Lattice parameter a and Young's modulus for a set of crystals of space group Pmmm that contain platinum

Here we compare 15 crystals of space group Pmmm that contain platinum. For each one the table gives the lattice parameter a and Young's modulus. The values come from SevenNet-l3i5 calculations in SevenNet.

| crystal | a (Å) | Young's modulus (GPa) |
|---|---|---|
| CoNi2Pt | 2.6391 | 213 |
| NiPdPt2 | 2.7768 | 157 |
| AlCuAgPt | 3.6127 | 110 |
| Al8Co6CuPt | 2.8622 | 163 |
| FeCoNiPt | 3.6617 | 213 |
| MnFe2Pd5Pt4 | 3.8824 | 203 |
| Fe4CoNiPt2 | 2.7212 | 183 |
| MnFeCoPt | 3.6966 | 197 |
| Mn3Ni7PdPt | 3.7154 | 182 |
| FeNiPt2 | 2.7341 | 202 |
| FeNiPdPt | 3.7055 | 162 |
| GaCuAgPt | 3.6419 | 85 |
| MnFe2Ni5Pt4 | 3.6732 | 192 |
| Co3Ni7PdPt | 3.6825 | 224 |
| InCuAgPt | 3.9659 | 76 |

The lattice parameter a of InCuAgPt is 3.9659 Å. This is the largest value here. The smallest value belongs to CoNi2Pt, at 2.6391 Å. Compare the Young's modulus with the lattice parameter a. No clear trend links them in this set. Group the crystals. Those that contain manganese (4 of them) average 3.7419 Å in lattice parameter a. The remaining ones average 3.2731 Å. The series AlCuAgPt 3.6127 Å, GaCuAgPt 3.6419 Å, InCuAgPt 3.9659 Å changes one element down a group. The lattice parameter a grows at every step. Compare Al8Co6CuPt with FeNiPdPt. The Young's modulus is almost equal (163 GPa and 162 GPa). The lattice parameter a is not (2.8622 Å and 3.7055 Å).